For each of 18 crystals of three elements, the table gives the minimum direct gap, mean nearest-neighbour distance and density as calculated with rSCAN in VASP 6.6.1.

```
crystal,structure,minimum direct gap (eV),mean nearest-neighbour distance (Å),density (g/cm³)
BAsO4,I-4,5.85,1.50,3.622
Sc2Si2O7,Fd-3m,4.37,1.84,4.287
TaO2F,P4/mmm,2.97,1.95,6.365
MgZnO2,R3m,2.23,1.96,4.291
MgZnO2,P3m1,2.32,1.97,4.296
ScTaO4,Cmmm,3.06,2.00,6.747
ScNbO4,P-4m2,2.56,2.01,5.300
BaTiO3,P4mm,2.63,2.10,5.944
CaSnO3,R-3,4.06,2.10,5.127
ScGaN2,R-3m,3.30,2.17,5.699
NaTaN2,R-3m,2.20,2.20,8.126
GaAlP2,P-4m2,1.98,2.36,3.237
GaIn3P4,P-43m,1.20,2.45,4.606
VIrSi,half-Heusler,1.23,2.47,9.654
Cd2TeS,P3m1,0.43,2.62,5.302
LiAlTe2,I-42d,2.72,2.66,3.980
Pb3Te2S,I4/mmm,0.54,3.07,7.827
NaSbTe2,R-3m,1.25,3.13,5.219
```

The values of mean nearest-neighbour distance span the interval between BAsO4, with 1.50 Å, and NaSbTe2, with 3.13 Å. There is a general tendency for a larger mean nearest-neighbour distance to be accompanied by a smaller minimum direct gap. ScGaN2 is an exception: its mean nearest-neighbour distance is larger than that of MgZnO2 (R3m) (2.17 Å against 1.96 Å), yet its minimum direct gap is larger (3.30 eV against 2.23 eV).